### Mean nearest-neighbour distance and surface energy for films that contain hafnium: calculated values

For 12 films that contain hafnium, the mean nearest-neighbour distance and surface energy were calculated with SevenNet-l3i5, using SevenNet, and are collected in the following table.

```
crystal,crystal structure,film,mean nearest-neighbour distance (Å),surface energy (J/m²)
HfC(110),rock salt,9.9 Å,2.212,3.11
HfTi2N3(10-10),P-3m1,5.3 Å,1.980,2.45
Hf2Ag(001),I4/mmm,17.7 Å,2.978,2.14
HfTiO4(001),P-42_1m,12.3 Å,1.905,1.72
Zr2HfCN2(001),Immm,9.8 Å,2.229,1.71
HfNi(001),Cmcm,8.0 Å,2.581,1.47
HfN(001),rock salt,6.8 Å,2.221,1.38
HfTiSi2Ge2(100),C2,8.8 Å,2.624,1.33
Hf2SN2(11-20),P6_3/mmc,5.3 Å,2.151,1.13
HfO2(100),Pca2_1,5.2 Å,1.996,1.04
HfGeTe(100),P4/nmm,9.6 Å,2.838,0.96
HfCdO3(001),C2/m,7.1 Å,2.051,0.84
```

Of all crystals listed, HfC(110) has the highest surface energy, at 3.11 J/m², and HfCdO3(001) the lowest, at 0.84 J/m². No clear tendency is found when the surface energy is compared with the mean nearest-neighbour distance in this set. For HfC(110) and Zr2HfCN2(001), the mean nearest-neighbour distance is nearly the same, 2.212 Å against 2.229 Å. Their surface energies, however, are clearly different, 3.11 J/m² against 1.71 J/m².